### Distance to the site's neighbours, substitution energy and change in volume per atom of phosphorus-doped crystals

This entry gives distance to the site's neighbours, substitution energy and change in volume per atom for 14 phosphorus-doped crystals. The values come from PBEsol calculations in GPAW.

| crystal | crystal structure | defect | mean distance to neighbours (Å) | substitution energy (eV) | change in volume (%) |
|---|---|---|---|---|---|
| CdO | rock salt | P-doped, cell of 32 atoms | 2.5067 | 3.9 | 3.3 |
| SiC | wurtzite | P-doped, −0.75% biaxial strain in the (0001) plane, cell of 36 atoms | 1.8194 | 2.2 | -0.2 |
| SiGeS4 | I-4 | P-doped, cell of 30 atoms | 2.2873 | 2.0 | -0.7 |
| Zn6Be2TeSeS6 | Pm | P-doped, cell of 32 atoms | 2.2640 | 1.8 | -0.4 |
| GeC | P3m1 | P-doped, cell of 30 atoms | 2.2672 | 1.5 | 3.8 |
| Zn2TeSe | P3m1 | P-doped, cell of 36 atoms | 2.2974 | 0.8 | -2.3 |
| Si2GeSn | P-4m2 | P-doped, cell of 32 atoms | 2.3662 | 0.5 | -0.6 |
| Si7Ge5 | R3 | P-doped, cell of 24 atoms | 2.3497 | 0.2 | -0.9 |
| Si5Ge3 | Cm | P-doped, cell of 32 atoms | 2.3370 | 0.2 | -0.6 |
| Si5Ge2 | Imm2 | P-doped, cell of 28 atoms | 2.3405 | 0.1 | -1.4 |
| ZrC | rock salt | P-doped, cell of 32 atoms | 2.4623 | 0.0 | 2.5 |
| TiSiC2 | P3m1 | P-doped, cell of 48 atoms | 2.2298 | 0.0 | 2.1 |
| Si2GeC | P-4m2 | P-doped, cell of 32 atoms | 2.2564 | -0.6 | -1.2 |
| Ge3C | P-4m2 | P-doped, cell of 32 atoms | 2.3825 | -1.3 | 3.6 |

In this table, substitution energy and distance to the site's neighbours show no clear relation. The substitution energy of P-doped CdO is 3.9 eV, the highest here. The substitution energy of P-doped Ge3C is -1.3 eV, the lowest here. Defect energies are for neutral defects, with atoms exchanged with the pure elements.